Mean nearest-neighbour distance and net spin moment per atom of crystals of three elements

The table lists the mean nearest-neighbour distance and net spin moment per atom of 14 crystals of three elements. All values were calculated with PBE in VASP.

| crystal | structure | mean nearest-neighbour distance (Å) | net moment per atom (μB) |
|---|---|---|---|
| LiPrTl2 | R-3m | 3.241 | 0.000 |
| FeWSn2 | P2_1 | 2.675 | 0.520 |
| TiCr2Ge6 | C222 | 2.592 | 0.223 |
| Fe2NiIr | P3m1 | 2.561 | 1.254 |
| FeCo2Pd | P4mm | 2.502 | 1.626 |
| Fe2Ni9Pt | P-3m1 | 2.494 | 0.960 |
| Nd2SeO2 | P-3m1 | 2.478 | 1.200 |
| MnFeCo2 | P2/m | 2.451 | 2.155 |
| Fe3Co2Ni | P2/m | 2.444 | 2.059 |
| CoPd3B2 | Fmm2 | 2.274 | 0.185 |
| NaFeO2 | C2/m | 2.127 | 0.000 |
| FeCoB | Cm | 2.113 | 1.014 |
| MgRuO3 | R3c | 1.999 | 0.398 |
| NbCrO4 | Cmcm | 1.874 | 0.500 |

At the top of the range in mean nearest-neighbour distance stands LiPrTl2, with 3.241 Å. At the bottom stands NbCrO4, with 1.874 Å. For these crystals, the mean nearest-neighbour distance cannot be told from the net spin moment per atom. No clear relation is found.